## The band gap, formation energy and mean nearest-neighbour distance of crystals that contain sulfur from calculation

Below are the band gap, formation energy and mean nearest-neighbour distance of 8 crystals that contain sulfur. They were calculated, not measured. The method was PBE, and the program was VASP. Unlike the other columns, the mean atomic mass is fixed by the formula.

```json
[
  {"crystal": "Li2Be2GeS", "structure": "P4mm", "band gap (eV)": 0.469, "formation energy (eV/atom)": -0.4049, "mean nearest-neighbour distance (Å)": 2.3917, "mean atomic mass (u)": 22.8},
  {"crystal": "K2ZrZnS4", "structure": "F-43m", "band gap (eV)": 1.689, "formation energy (eV/atom)": -0.9831, "mean nearest-neighbour distance (Å)": 2.8309, "mean atomic mass (u)": 45.4},
  {"crystal": "Mg5ZnSe5S", "structure": "Pm", "band gap (eV)": 2.176, "formation energy (eV/atom)": -1.1674, "mean nearest-neighbour distance (Å)": 2.5276, "mean atomic mass (u)": 51.2},
  {"crystal": "Li3Bi2PS6", "structure": "P-3m1", "band gap (eV)": 0.485, "formation energy (eV/atom)": -0.5985, "mean nearest-neighbour distance (Å)": 2.6728, "mean atomic mass (u)": 55.2},
  {"crystal": "TaNbS5", "structure": "I4mm", "band gap (eV)": 0.000, "formation energy (eV/atom)": -0.5158, "mean nearest-neighbour distance (Å)": 2.3309, "mean atomic mass (u)": 62.0},
  {"crystal": "Cd2TeS", "structure": "R-3m", "band gap (eV)": 0.000, "formation energy (eV/atom)": -0.3430, "mean nearest-neighbour distance (Å)": 2.8632, "mean atomic mass (u)": 96.1},
  {"crystal": "BaHfSb2S2", "structure": "P4mm", "band gap (eV)": 0.000, "formation energy (eV/atom)": -0.9701, "mean nearest-neighbour distance (Å)": 2.8045, "mean atomic mass (u)": 103.9},
  {"crystal": "Au6TeSCl2", "structure": "C2", "band gap (eV)": 0.000, "formation energy (eV/atom)": 0.0860, "mean nearest-neighbour distance (Å)": 2.5598, "mean atomic mass (u)": 141.2}
]
```

The mean atomic mass and the band gap tend to move in opposite directions. This holds for most entries. Compare Mg5ZnSe5S with Li2Be2GeS. Mg5ZnSe5S has the higher mean atomic mass of the two, 51.2 u against 22.8 u. Its band gap is still larger, 2.176 eV against 0.469 eV. This pair is an exception. Limitation: the calculations say nothing about whether the crystals can be made. Some exist only on paper.